Using UPET at the PET-OMAD-S level, we have calculated the formation energy and isotopically pure lattice thermal conductivity at 300 K of 12 crystals of space group I-42m. The results are collected in the table below.

| crystal | formation energy (eV/atom) | lattice thermal conductivity at 300 K, single isotopes (W/(m K)) |
|---|---|---|
| B4Sb3As | 0.29 | 125.26 |
| Al4As3N | -0.56 | 27.66 |
| Zn2AlCuS4 | -0.83 | 14.54 |
| Zn2InCuS4 | -0.67 | 14.46 |
| Cu3SbS4 | -0.26 | 6.11 |
| Zn2AlAgSe4 | -0.62 | 3.82 |
| TlCd2AgSe4 | -0.35 | 3.67 |
| Mg2AlAgSe4 | -0.89 | 2.55 |
| MgAg2SnTe4 | -0.25 | 1.29 |
| CdAg2SnSe4 | -0.29 | 0.86 |
| CdAg2GeSe4 | -0.26 | 0.69 |
| CdAg2SiSe4 | -0.32 | 0.63 |

No clear relationship between the isotopically pure lattice thermal conductivity at 300 K and the formation energy emerges from this table. A mean formation energy of -0.72 eV/atom is obtained for the 4 crystals that contain aluminium, as opposed to -0.26 eV/atom for the rest of the set. Across the table, the formation energy spans from -0.89 eV/atom in Mg2AlAgSe4 up to 0.29 eV/atom in B4Sb3As.